Below are 14 crystals of space group P6_3/mmc, each with its elastic constant C44, elastic constant C12, density of states near the Fermi level and Poisson's ratio as calculated with PBEsol in VASP.

<table>
<tr><th>crystal</th><th>C44 (GPa)</th><th>C12 (GPa)</th><th>DOS within 0.2 eV of the Fermi level (states/eV per atom)</th><th>Poisson's ratio</th></tr>
<tr><td>Li3Ag</td><td>13.5</td><td>20.0</td><td>0.36</td><td>0.28</td></tr>
<tr><td>Ti2RuC</td><td>37.5</td><td>133.6</td><td>0.69</td><td>0.34</td></tr>
<tr><td>GaHgO2</td><td>13.9</td><td>90.2</td><td>0.45</td><td>0.36</td></tr>
<tr><td>TiC</td><td>146.1</td><td>217.9</td><td>0.12</td><td>0.33</td></tr>
<tr><td>ZrAs</td><td>120.5</td><td>91.3</td><td>0.30</td><td>0.27</td></tr>
<tr><td>SrRhAs</td><td>28.7</td><td>110.3</td><td>0.91</td><td>0.33</td></tr>
<tr><td>NbNi3</td><td>72.9</td><td>161.8</td><td>0.56</td><td>0.31</td></tr>
<tr><td>Li2CuSb</td><td>19.4</td><td>45.1</td><td>0.08</td><td>0.23</td></tr>
<tr><td>Ti2Sn</td><td>54.1</td><td>111.2</td><td>0.61</td><td>0.28</td></tr>
<tr><td>Zr2RuB</td><td>77.5</td><td>137.6</td><td>0.85</td><td>0.37</td></tr>
<tr><td>LiO</td><td>39.0</td><td>59.9</td><td>1.19</td><td>0.22</td></tr>
<tr><td>TiAlAg</td><td>51.2</td><td>91.4</td><td>0.94</td><td>0.29</td></tr>
<tr><td>ScTi2N</td><td>47.2</td><td>75.0</td><td>1.11</td><td>0.26</td></tr>
<tr><td>BaAuP</td><td>33.9</td><td>43.7</td><td>0.15</td><td>0.27</td></tr>
</table>

Where the elastic constant C12 is higher, the Poisson's ratio is mostly higher too. NbNi3 departs from this tendency: its elastic constant C12 is higher than that of GaHgO2 (161.8 GPa against 90.2 GPa), yet its Poisson's ratio is lower (0.31 against 0.36). The 3 crystals that contain lithium have a mean Poisson's ratio of 0.24, the others a mean of 0.31.